### Computed bulk modulus and minimum optical phonon frequency for a set of crystals of space group Cm

The following table summarises calculated bulk modulus and minimum optical phonon frequency for 15 crystals of space group Cm, obtained with MACE-MPA-0 in MACE.

<table>
<tr><th>crystal</th><th>bulk modulus (GPa)</th><th>min. optical phonon at Γ (cm⁻¹)</th></tr>
<tr><td>Cd6TeSe5</td><td>38.26</td><td>28.61</td></tr>
<tr><td>InAgHg2Se4</td><td>38.64</td><td>18.23</td></tr>
<tr><td>GeSnO3</td><td>43.29</td><td>57.85</td></tr>
<tr><td>MgHgS2</td><td>51.67</td><td>27.70</td></tr>
<tr><td>Zn3HgSe2S2</td><td>55.76</td><td>21.06</td></tr>
<tr><td>Si5Ge6Pb</td><td>65.10</td><td>49.59</td></tr>
<tr><td>Al5SbAs5P</td><td>70.39</td><td>37.13</td></tr>
<tr><td>Ga7InAs3P5</td><td>75.07</td><td>55.72</td></tr>
<tr><td>Ti2SnPb3O9</td><td>75.57</td><td>40.43</td></tr>
<tr><td>AlGa5P4N2</td><td>76.64</td><td>83.28</td></tr>
<tr><td>CaZnO2</td><td>92.57</td><td>84.45</td></tr>
<tr><td>ZnSiO3</td><td>97.45</td><td>69.27</td></tr>
<tr><td>Lu2ScNbO7</td><td>110.50</td><td>82.51</td></tr>
<tr><td>Sc2GeSnO7</td><td>116.96</td><td>35.33</td></tr>
<tr><td>MoSiGe</td><td>189.01</td><td>155.32</td></tr>
</table>

In these crystals, a higher minimum optical phonon frequency generally goes along with a higher bulk modulus. Comparing GeSnO3 with Sc2GeSnO7 shows a departure from the tendency: GeSnO3 has the higher minimum optical phonon frequency (57.85 cm⁻¹ versus 35.33 cm⁻¹) but the lower bulk modulus (43.29 GPa versus 116.96 GPa).